For 7 crystals of space group Pna2_1 that contain nitrogen, the formation energy, lattice parameter b and lattice parameter c were calculated with PET-OMat-S, using UPET, and are summarised in the table.

| crystal | formation energy (eV/atom) | b (Å) | c (Å) |
|---|---|---|---|
| BeSiN2 | -1.2879 | 5.78 | 4.7028 |
| InAlN2 | -0.7009 | 6.70 | 5.4065 |
| ZnGeN2 | -0.2480 | 6.49 | 5.2523 |
| ZnSnN2 | -0.0182 | 6.81 | 5.5410 |
| ScAlN2 | -1.5554 | 6.80 | 5.0178 |
| CdGeN2 | -0.0186 | 6.96 | 5.4990 |
| ZnSiN2 | -0.8397 | 6.32 | 5.0677 |

For ZnSnN2, a formation energy of -0.0182 eV/atom is obtained, the highest in the table. The lowest, -1.5554 eV/atom, is obtained for ScAlN2. On the whole, the formation energy is higher where the lattice parameter c is larger, although the tendency is not strict.

One departure from this is found for InAlN2 compared with ZnGeN2. The lattice parameter c is larger for InAlN2 (5.4065 Å against 5.2523 Å), but the formation energy is lower (-0.7009 eV/atom against -0.2480 eV/atom). If the table is divided, the 3 crystals that contain zinc give a mean formation energy of -0.3686 eV/atom, and the others give -0.8907 eV/atom. Each step down the group raises the formation energy, as the series ZnSiN2 -0.8397 eV/atom, ZnGeN2 -0.2480 eV/atom, ZnSnN2 -0.0182 eV/atom shows.